For 14 crystals that contain nitrogen, the table reports the minimum optical phonon frequency, Young's modulus and elastic constant C12 as calculated with MACE-MPA-0 in MACE.

| crystal | min. optical phonon at Γ (cm⁻¹) | Young's modulus (GPa) | C12 (GPa) |
|---|---|---|---|
| Sc3InN4 (Pm-3m) | 160.4 | 340 | 104 |
| Al2PN (R3m) | 157.7 | 138 | 77 |
| ZrHfCN (P3m1) | 152.3 | 339 | 167 |
| ZrHfN2 (P-6m2) | 149.3 | 375 | 139 |
| Ge3N4 (I-43d) | 143.4 | 232 | 144 |
| Al3PN2 (P3m1) | 122.8 | 170 | 87 |
| Al4InN5 (R-3m) | 109.7 | 372 | 134 |
| V3Al3N8 (P-6) | 89.7 | 105 | 120 |
| Ti2SnCN2 (P3m1) | 82.9 | 206 | 164 |
| Ga2InAsN2 (P3m1) | 67.5 | 99 | 60 |
| Zr3Al2MoN2 (P3m1) | 63.9 | 181 | 79 |
| InBiC3N6 (R3c) | 50.7 | 46 | 48 |
| TiNb3N4 (Pm-3m) | -111.6 | 238 | 150 |
| YAlN2 (P-6m2) | -382.8 | 146 | 127 |

As a rule, the Young's modulus is higher where the elastic constant C12 is higher, with some exceptions. One exception involves Ti2SnCN2 and Sc3InN4. The elastic constant C12 of Ti2SnCN2 (164 GPa) exceeds that of Sc3InN4 (104 GPa), while its Young's modulus (206 GPa) is lower than that of Sc3InN4 (340 GPa). ZrHfN2 shows the highest Young's modulus in the table, at 375 GPa, while InBiC3N6 shows the lowest Young's modulus, at 46 GPa. With elastic constants C12 of 167 GPa and 164 GPa, ZrHfCN and Ti2SnCN2 are close in elastic constant C12. Their Young's moduli, 339 GPa and 206 GPa, are not. In the phonon table, a minus sign denotes an imaginary frequency. The presence of one means that the structure does not remain stable in this form. Whether all of these crystals can be made does not follow from such calculations. Some exist only on paper.